Unnamed-code calculations with r2SCAN gave the gap between filled and empty levels and maximum atomic spin moment of the 7 point defects in crystals that contain silicon set out in the table.

```
crystal,crystal structure,defect,gap between filled and empty levels (eV),max. spin moment of an atom (μB)
Mg2SiO4,spinel,"Sb-doped, cell of 56 atoms",1.26,0.2
ZrSiO4,I4_1/a,"Sb-doped, cell of 48 atoms",0.46,0.2
ZnAg2SiS4,Pc,"In-doped, cell of 32 atoms",0.15,0.2
Si5GeN8,I-4,20% In,0.00,0.1
In2Si2O7,C2/m,"Zn-doped, cell of 33 atoms",0.00,0.1
SiS2,–,"4.17% Ga, sheet",0.00,0.1
SiO2,P3_221,"Al-doped, cell of 54 atoms",0.11,0.2
```

Taken across the table, the crystals with the larger gap between filled and empty levels mostly show the larger maximum atomic spin moment too. The 4 crystals that contain oxygen have a mean gap between filled and empty levels of 0.46 eV, against 0.05 eV for the others.